### Calculated lattice parameter b, formation energy and shear modulus of crystals of space group P2/m that contain nitrogen

The lattice parameter b, formation energy and shear modulus in this table belong to 11 crystals of space group P2/m that contain nitrogen and result from calculations with PET-OMat-S in UPET.

```
crystal    b (Å)  formation energy (eV/atom)  shear modulus (GPa)
Sr3Mg3N4    3.91                       −0.59                 34.6
SrMgZnN2    3.60                       −0.55                 70.3
NbRuN2      3.19                       −0.18                 90.5
YScGaInN4   3.24                       −0.80                100.1
ScInN2      3.28                       −0.82                100.8
ScAlIn2N4   3.20                       −0.55                101.1
Sc7GaN8     3.18                       −1.71                132.0
HfTi2VN4    3.06                       −1.57                146.2
ZrNb2MoN4   2.97                       −0.91                156.8
HfNb2MoN4   2.97                       −0.93                161.4
TiNb2MoN4   2.92                       −0.96                168.0
```

Of all entries, NbRuN2 shows the highest formation energy (−0.18 eV/atom) and Sc7GaN8 the lowest (−1.71 eV/atom). You can see a tendency for the shear modulus to be lower where the formation energy is higher.

The tendency breaks for HfNb2MoN4 and Sc7GaN8. With −0.93 eV/atom against −1.71 eV/atom, the formation energy of HfNb2MoN4 is higher, yet its shear modulus (161.4 GPa) is higher than that of Sc7GaN8 (132.0 GPa). Down one group, the formation energy follows no steady trend: TiNb2MoN4 −0.96 eV/atom, ZrNb2MoN4 −0.91 eV/atom, HfNb2MoN4 −0.93 eV/atom.